### Band gaps calculated for crystals of space group I2_12_12_1 that contain sulfur

Using VASP with r2SCAN, we computed the band gaps of 6 crystals of space group I2_12_12_1 that contain sulfur, and the table reports the results. The geometries were taken from a preceding relaxation with PBEsol. The mean atomic mass is given for reference and follows from the formula, not from the calculations.

<table>
<tr><th>crystal</th><th>band gap (eV)</th><th>mean atomic mass (u)</th></tr>
<tr><td>InAgTeS</td><td>0.621</td><td>96</td></tr>
<tr><td>AlAuTeS</td><td>0.699</td><td>96</td></tr>
<tr><td>AlCuTeS</td><td>1.140</td><td>63</td></tr>
<tr><td>GeSeS</td><td>1.946</td><td>61</td></tr>
<tr><td>AlAgSeS</td><td>2.100</td><td>61</td></tr>
<tr><td>SiSeS</td><td>2.823</td><td>46</td></tr>
</table>

Of all entries, SiSeS shows the largest band gap and InAgTeS the smallest, at 2.823 eV and 0.621 eV respectively. The band gap and the mean atomic mass broadly move in opposite directions: a larger band gap usually goes with a lower mean atomic mass. A mean band gap of 2.290 eV is found for the 3 crystals that contain selenium, compared with 0.820 eV for the rest.